## Table of maximum atomic spin moment and gap between filled and empty levels for point defects in crystals that contain rubidium

The table lists maximum atomic spin moment and gap between filled and empty levels for 9 point defects in crystals that contain rubidium, calculated with PBE in Quantum ESPRESSO 7.5.

```
crystal	crystal structure	defect	max. spin moment of an atom (μB)	gap between filled and empty levels (eV)
RbMgF3	cubic perovskite	Rb vacancy, cell of 34 atoms	0.059	0.00
Rb2SnBr6	Fm-3m	16.7% Te	0.421	0.00
RbBr	rock salt	25% S	0.848	0.00
RbLaO2	R-3m	Rb vacancy, cell of 27 atoms	0.092	0.00
RbAlF4	P4/mbm	Zn-doped, cell of 24 atoms	0.241	0.06
Rb2PtS2	Immm	25% Au	0.275	0.12
RbClO3	R3m	25% Sr	0.066	0.24
Rb2GeS3	C2/m	5.56% N	0.576	0.69
RbBiF6	R-3	F interstitial, +2% biaxial strain in the (0001) plane, cell of 25 atoms	0.476	1.21
```

Knowing the gap between filled and empty levels of an entry says little about its maximum atomic spin moment in this table.